Data for crystals of three elements: mean nearest-neighbour distance, density of states near the Fermi level and density

This table holds calculated mean nearest-neighbour distance, density of states near the Fermi level and density for 11 crystals of three elements. I ran the calculations in SIESTA at the PW91 level.

```
crystal	structure	mean nearest-neighbour distance (Å)	DOS within 0.2 eV of the Fermi level (states/eV per atom)	density (g/cm³)
KTiO3	P4mm	2.032	0.526	2.9
Ti4CN3	P4/mmm	2.124	0.401	5.2
InBAs2	R3m	2.265	0.083	5.2
Ti4PdSi	P-6m2	2.556	0.935	5.7
HfTi3Si4	Pm	2.521	0.305	5.8
Al2CoNi	Pmn2_1	2.454	0.680	5.8
Al2NiAg	R3m	2.594	0.493	6.1
PdSiGe	P4/nmm	2.583	0.444	6.7
LiAg2Ge	Heusler	2.795	0.253	7.3
BaRh2As2	I4/mmm	2.678	0.740	7.5
LiPd2Ge	Heusler	2.645	0.448	8.5
```

No crystal here has a mean nearest-neighbour distance above that of LiAg2Ge (2.795 Å) or below that of KTiO3 (2.032 Å). Crystals with a higher density mostly have a larger mean nearest-neighbour distance as well. One deviation concerns LiPd2Ge and LiAg2Ge: with 8.5 g/cm³ against 7.3 g/cm³, LiPd2Ge has the higher density, yet its mean nearest-neighbour distance, 2.645 Å, is smaller than the 2.795 Å of LiAg2Ge.